**Calculated values of ionisation energy, electron affinity and minimum direct gap for films with (010) faces**

Listed below are 11 films with (010) faces. For each, the ionisation energy, electron affinity and minimum direct gap were obtained by calculation with PBEsol in GPAW. The structures used here are those obtained earlier by relaxation with r2SCAN.

```json
[
  {"crystal": "Si5Sn(010)", "crystal structure": "Imm2", "film": "17.8 Å, H-capped", "ionisation energy (eV)": 4.14, "electron affinity (eV)": 3.6, "minimum direct gap (eV)": 0.507},
  {"crystal": "Si3Sn(010)", "crystal structure": "Fmm2", "film": "19.3 Å, H-capped", "ionisation energy (eV)": 4.28, "electron affinity (eV)": 3.9, "minimum direct gap (eV)": 0.447},
  {"crystal": "HgP4(010)", "crystal structure": "P2_1/c", "film": "7.8 Å", "ionisation energy (eV)": 4.82, "electron affinity (eV)": 4.4, "minimum direct gap (eV)": 0.654},
  {"crystal": "ZnHg2Te3(010)", "crystal structure": "Imm2", "film": "13.8 Å", "ionisation energy (eV)": 4.99, "electron affinity (eV)": 4.4, "minimum direct gap (eV)": 0.606},
  {"crystal": "CaH2(010)", "crystal structure": "Pnma", "film": "3.5 Å", "ionisation energy (eV)": 5.47, "electron affinity (eV)": 2.0, "minimum direct gap (eV)": 3.570},
  {"crystal": "BeCd4Te3Se2(010)", "crystal structure": "Cm", "film": "8.6 Å", "ionisation energy (eV)": 5.55, "electron affinity (eV)": 3.9, "minimum direct gap (eV)": 1.615},
  {"crystal": "MgCd2Te2Se(010)", "crystal structure": "Cm", "film": "11.2 Å", "ionisation energy (eV)": 5.62, "electron affinity (eV)": 4.0, "minimum direct gap (eV)": 1.630},
  {"crystal": "Si2GeN4(010)", "crystal structure": "P2_1/m", "film": "7.4 Å", "ionisation energy (eV)": 5.65, "electron affinity (eV)": 4.7, "minimum direct gap (eV)": 0.967},
  {"crystal": "Ta2O5(010)", "crystal structure": "Cmmm", "film": "19.5 Å", "ionisation energy (eV)": 5.66, "electron affinity (eV)": 4.9, "minimum direct gap (eV)": 1.723},
  {"crystal": "Cd3SeS2(010)", "crystal structure": "Imm2", "film": "12.6 Å", "ionisation energy (eV)": 5.85, "electron affinity (eV)": 4.6, "minimum direct gap (eV)": 1.230},
  {"crystal": "TiO2(010)", "crystal structure": "Pbca", "film": "13.8 Å", "ionisation energy (eV)": 7.76, "electron affinity (eV)": 5.6, "minimum direct gap (eV)": 2.161}
]
```

A higher ionisation energy goes, as a rule, with a larger minimum direct gap. A counterexample is provided by Cd3SeS2(010) and CaH2(010). The ionisation energy is 5.85 eV for Cd3SeS2(010) and 5.47 eV for CaH2(010), so that of Cd3SeS2(010) is higher. The minimum direct gap is 1.230 eV for Cd3SeS2(010) and 3.570 eV for CaH2(010), so that of Cd3SeS2(010) is smaller.

With respect to the minimum direct gap, the extremes are CaH2(010) at 3.570 eV and Si3Sn(010) at 0.447 eV. A mean minimum direct gap of 0.640 eV is found for the 3 crystals that contain silicon, and one of 1.649 eV for the rest. The ionisation energy hardly distinguishes CaH2(010) from BeCd4Te3Se2(010) (5.47 eV against 5.55 eV). The minimum direct gap, however, is 3.570 eV for CaH2(010) and 1.615 eV for BeCd4Te3Se2(010).